The table lists the maximum shift of a host atom and maximum gap near the Fermi level of 9 point defects in crystals that contain sulfur, calculated with PBEsol in SIESTA 5.4.2.

```json
[
  {"crystal": "ZrSn2S6", "crystal structure": "–", "defect": "Sn vacancy, sheet, cell of 26 atoms", "max. shift of a host atom (Å)": 2.169, "max. gap near the Fermi level (eV)": 0.7},
  {"crystal": "Hf2SnS6", "crystal structure": "–", "defect": "S vacancy (next to 1 Hf and 2 Sn), sheet, cell of 26 atoms", "max. shift of a host atom (Å)": 0.536, "max. gap near the Fermi level (eV)": 0.5},
  {"crystal": "Zn2Cd2SeS3", "crystal structure": "P3m1", "defect": "Zn vacancy (next to 3 S and 1 Se), cell of 31 atoms", "max. shift of a host atom (Å)": 0.384, "max. gap near the Fermi level (eV)": 1.2},
  {"crystal": "Zn3SeS2", "crystal structure": "P3m1", "defect": "S vacancy (site 1 of 2), cell of 23 atoms", "max. shift of a host atom (Å)": 0.694, "max. gap near the Fermi level (eV)": 1.3},
  {"crystal": "Zn3P2S8", "crystal structure": "P-4n2", "defect": "S vacancy (3-fold site), cell of 25 atoms", "max. shift of a host atom (Å)": 1.137, "max. gap near the Fermi level (eV)": 1.8},
  {"crystal": "SnSeS", "crystal structure": "–", "defect": "Se-on-Sn antisite, sheet, cell of 36 atoms", "max. shift of a host atom (Å)": 0.080, "max. gap near the Fermi level (eV)": 1.1},
  {"crystal": "CaS", "crystal structure": "I4/mmm", "defect": "S vacancy, −1.5% biaxial strain in the (001) plane, cell of 31 atoms", "max. shift of a host atom (Å)": 0.022, "max. gap near the Fermi level (eV)": 2.0},
  {"crystal": "Pb3TeSeS", "crystal structure": "P3m1", "defect": "Se-on-Pb antisite (next to 3 S and 3 Se), cell of 24 atoms", "max. shift of a host atom (Å)": 0.151, "max. gap near the Fermi level (eV)": 0.5},
  {"crystal": "BiSbS3", "crystal structure": "C2", "defect": "Sb-on-Bi antisite, cell of 30 atoms", "max. shift of a host atom (Å)": 0.397, "max. gap near the Fermi level (eV)": 0.8}
]
```

The maximum gap near the Fermi level and the maximum shift of a host atom did not follow each other in any evident way. Averaged over the 3 crystals that contain zinc, the maximum gap near the Fermi level was 1.4 eV. The remaining crystals averaged 0.9 eV.